Calculated mean nearest-neighbour distance, density and band gap for 13 crystals that contain scandium. Method: BEEF-vdW. Code: VASP.

```
crystal	mean nearest-neighbour distance (Å)	density (g/cm³)	band gap (eV)
Sc2Ge2O7 (C2/m)	1.83	4.042	4.261
Ca2ScTaO6 (Fm-3m)	2.17	5.031	3.236
ScAgO2 (R-3m)	2.12	5.328	2.156
ScTaSn2O6 (Fm-3m)	2.19	6.753	2.029
ScAuO2 (R-3m)	2.10	7.896	1.821
ScAl2Ag3O6 (C2/m)	2.01	5.781	1.602
ScAuSe2 (R-3m)	2.52	6.099	0.787
ScAuTe2 (R-3m)	2.70	6.074	0.324
Sc2TaN3O (Immm)	1.96	6.027	0.240
Sc2AsTe (R-3m)	2.79	5.207	0.000
Y3ScO (Pm-3m)	2.64	4.683	0.000
Y2Sc2O (P4/mmm)	2.53	4.304	0.000
ScInTe2 (R-3m)	3.10	5.325	0.000
```

ScInTe2 has the largest mean nearest-neighbour distance in the table, 3.10 Å. Sc2Ge2O7 has the smallest, 1.83 Å. Mean nearest-neighbour distance and band gap tend to move in opposite directions here. There are exceptions. One case that does not fit: ScTaSn2O6 against Sc2TaN3O. The mean nearest-neighbour distance of ScTaSn2O6 is larger (2.19 Å against 1.96 Å). Its band gap is larger (2.029 eV against 0.240 eV). Another exception: Ca2ScTaO6 against ScAl2Ag3O6. The mean nearest-neighbour distance of Ca2ScTaO6 is larger, 2.17 Å against 2.01 Å. Its band gap is still larger, 3.236 eV against 1.602 eV.